The 10 scandium-doped crystals considered here were each calculated with PBE, using GPAW 26.7.0, and their distance to the site's neighbours and gap between filled and empty levels are collected in the table.

```
crystal,crystal structure,defect,mean distance to neighbours (Å),gap between filled and empty levels (eV)
CrGeTe3,–,"Sc-doped, sheet, cell of 30 atoms",2.95,0.37
Ti2Pt2SiGe,R3m,"Sc-doped, −0.8% biaxial strain in the (0001) plane, cell of 24 atoms",2.85,0.00
LaYO3,P-3m1,"Sc-doped, cell of 30 atoms",2.52,3.81
CaF2,I4/mmm,"Sc-doped, +1% biaxial strain in the (001) plane, cell of 24 atoms",2.35,0.03
NaYF4,R-3m,"Sc-doped, cell of 24 atoms",2.20,5.93
CaH2,Pnma,"Sc-doped, cell of 24 atoms",2.18,0.00
Y2O3,Ia-3,"Sc-doped, cell of 40 atoms",2.18,4.13
TiSi5C6,P3m1,"Sc-doped, cell of 48 atoms",2.13,0.00
Al2O3,R-3c,"Sc-doped, cell of 40 atoms",2.07,5.56
InAlN2,P3m1,"Sc-doped, cell of 36 atoms",2.07,1.24
```

The data do not indicate a systematic dependence of the distance to the site's neighbours on the gap between filled and empty levels.